### Computed maximum shift of a host atom and outward shift of the neighbours for a set of point defects in crystals that contain aluminium

Listed below are 15 point defects in crystals that contain aluminium with their maximum shift of a host atom and outward shift of the neighbours. All values were computed with SevenNet-0 using SevenNet 0.13.0.

```
crystal     crystal structure                                                                                defect  max. shift of a host atom (Å)  mean outward shift of neighbours (Å)
AlCo                CsCl type                                                          Co vacancy, cell of 31 atoms                          0.040                                 -0.04
AlCoCu                   P3m1                                                          Co vacancy, cell of 26 atoms                          0.074                                  0.01
AlGaCu2S4                 I-4  Cu vacancy (site 1 of 2), +2.25% biaxial strain in the (001) plane, cell of 31 atoms                          0.082                                 -0.02
Al3Pt2                  P-3m1                                           Al vacancy (11-fold site), cell of 29 atoms                          0.106                                 -0.02
GaAlP2                    R3m                            Ga-on-P antisite (next to 1 Al and 3 Ga), cell of 28 atoms                          0.133                                  0.10
Sr2AlMoO6               Fm-3m                                                   Al-on-Mo antisite, cell of 40 atoms                          0.159                                  0.00
Al2GaInN4                  Pm                                             N vacancy (site 3 of 4), cell of 31 atoms                          0.211                                  0.04
AlAs              zinc blende                                                          Al vacancy, cell of 31 atoms                          0.246                                 -0.25
Hf2AlW2C3               P-3m1                                      W-on-Hf antisite (3-fold site), cell of 48 atoms                          0.261                                 -0.04
CsAlO2                  Fd-3m                                                           O vacancy, cell of 31 atoms                          0.286                                 -0.29
GaAlN2                     Cm                                             N vacancy (site 3 of 6), cell of 23 atoms                          0.291                                 -0.05
AlGaB2N4                 Amm2                                             N vacancy (next to 2 B), cell of 31 atoms                          0.388                                  0.38
AlGa5As2P4               P3m1                                            Ga vacancy (site 2 of 5), cell of 35 atoms                          0.389                                 -0.28
ScAlN2                 Pna2_1                                             N vacancy (site 2 of 2), cell of 31 atoms                          0.473                                  0.22
ScZn3AlO6                 R3m                                             O vacancy (site 6 of 6), cell of 32 atoms                          0.515                                 -0.09
```

The N vacancy in AlGaB2N4 shows the largest outward shift of the neighbours of the set, 0.38 Å, and the O vacancy in CsAlO2 the smallest, -0.29 Å. Within this set, the outward shift of the neighbours does not follow the maximum shift of a host atom in any recognizable way. With almost equal maximum shifts of a host atom, 0.388 Å for the N vacancy in AlGaB2N4 and 0.389 Å for the Ga vacancy in AlGa5As2P4, the two crystals still differ markedly in outward shift of the neighbours: 0.38 Å against -0.28 Å.